# Sheets that contain selenium: calculated electron affinity and band gap

The electron affinity and band gap of 10 sheets that contain selenium have been calculated with optB88-vdW, using SIESTA 5.4.2. The results are collected in the following table. Before the values were calculated, the structures were relaxed with PBE+D3(BJ).

```
crystal              form  electron affinity (eV)  band gap (eV)
Pt2Se3S      single layer                   4.717           0.25
WMoSe4           4 layers                   4.195           0.94
Ga2SeS           2 layers                   3.944           1.82
WSeS             4 layers                   4.445           0.87
BiSbTeSe2        2 layers                   4.891           0.62
HfSn3Se8         2 layers                   5.934           0.26
Sc2Te2Se     single layer                   5.051           0.22
MoSeS        single layer                   4.191           1.61
BiSb3Te4Se2      2 layers                   4.415           0.49
In2SeS       single layer                   4.574           1.76
```

Crystals with a larger electron affinity tend to have a smaller band gap. An exception is found in In2SeS and WMoSe4: the electron affinity of In2SeS is larger (4.574 eV against 4.195 eV), yet its band gap is larger (1.76 eV against 0.94 eV).